## Point defects in crystals that contain palladium and their defect formation energy and density of states near the Fermi level

The table lists the defect formation energy and density of states near the Fermi level of 8 point defects in crystals that contain palladium. All values were calculated with r2SCAN in GPAW.

```
crystal   crystal structure                                       defect  defect formation energy (eV)  DOS within 0.4 eV of the Fermi level (states/eV per atom)
Pd6Si2Ge              P-62m  Pd vacancy (11-fold site), cell of 26 atoms                           1.4                                                      0.220
HgPd                 P4/mmm          Pd-on-Hg antisite, cell of 32 atoms                          -0.6                                                      0.274
CaPd2As2             I4/mmm          As-on-Pd antisite, cell of 25 atoms                           2.2                                                      0.343
CaPd2P2              I4/mmm                 Pd vacancy, cell of 24 atoms                           0.8                                                      0.361
LiPd2Ge             Heusler          Pd-on-Ge antisite, cell of 32 atoms                           0.9                                                      0.419
Ca2Pd3Ge               R-3m          Ca-on-Ge antisite, cell of 24 atoms                           2.6                                                      0.424
AuPd                   R-3m             H interstitial, cell of 33 atoms                          -0.1                                                      0.526
PdSe              NiAs type          Se-on-Pd antisite, cell of 36 atoms                           1.4                                                      0.532
```

No clear relation between the defect formation energy and the density of states near the Fermi level is apparent in these data. For the 3 crystals that contain calcium, the mean defect formation energy is 1.9 eV, against 0.6 eV for the rest. The defect formation energy is highest for the Ca-on-Ge antisite in Ca2Pd3Ge and lowest for the Pd-on-Hg antisite in HgPd.